VASP 6.6.1 calculations with PBE gave the density and volume per atom of the 19 crystals that contain scandium set out in the table. The mean atomic mass is not a calculated result. It follows directly from the formula.

\begin{tabular}{lrrrr}
\hline
crystal & structure & mean atomic mass (u) & density (g/cm³) & volume per atom (Å³) \\
\hline
NaScTe2 & Cmmm & 81 & 2.390 & 56.1 \\
Sc5Mo & P4/mmm & 53 & 2.421 & 36.7 \\
ScAl4 & P6/mmm & 31 & 2.445 & 20.8 \\
CaSc2 & P6/mmm & 43 & 2.469 & 29.1 \\
Sc3H & I4/mmm & 34 & 2.770 & 20.4 \\
ScAl3 & Cmmm & 31 & 2.892 & 18.1 \\
Sc5Al & P-3m1 & 42 & 2.989 & 23.3 \\
Sc4Zn & Im-3m & 49 & 3.182 & 25.6 \\
ScSi4O & F-43m & 29 & 3.349 & 14.3 \\
Sc2Si3Se & P-3m1 & 42 & 3.386 & 20.7 \\
MgSc2C2 & P-3m1 & 28 & 3.391 & 13.5 \\
Sc3Te2 & P6/mmm & 78 & 3.699 & 35.0 \\
Sc3C & Cu3Au type & 37 & 3.755 & 16.2 \\
Sc2As3Se3 & Cmmm & 69 & 4.240 & 27.0 \\
Y3Sc & Cu3Au type & 78 & 4.265 & 30.3 \\
Sc3Cu2 & P-3m1 & 52 & 4.350 & 20.0 \\
Sc2Cu3 & P6/mmm & 56 & 4.495 & 20.7 \\
ScGaTeSe2 & P3m1 & 80 & 4.888 & 27.2 \\
ScBi2 & P6/mmm & 154 & 8.787 & 29.2 \\
\hline
\end{tabular}

There is a general tendency in the table for a higher mean atomic mass to go with a larger volume per atom, although it does not hold for every pair. It does not hold for ScGaTeSe2 against Sc5Mo: mean atomic mass 80 u against 53 u, but volume per atom 27.2 Å³ against 36.7 Å³, so the volume per atom of ScGaTeSe2 is smaller. Another pair that goes against the trend is Sc3Cu2 and ScAl4. The mean atomic mass of Sc3Cu2 is higher (52 u vs 31 u), but its volume per atom of 20.0 Å³ is smaller than the 20.8 Å³ of ScAl4. The 3 crystals that contain tellurium have a mean volume per atom of 39.4 Å³, against 22.9 Å³ for the others. NaScTe2 and ScGaTeSe2 have almost the same mean atomic mass (81 u and 80 u), yet their values of volume per atom differ clearly: 56.1 Å³ against 27.2 Å³. For volume per atom, the extremes are NaScTe2 at 56.1 Å³ and MgSc2C2 at 13.5 Å³, the former being the largest and the latter the smallest in the set.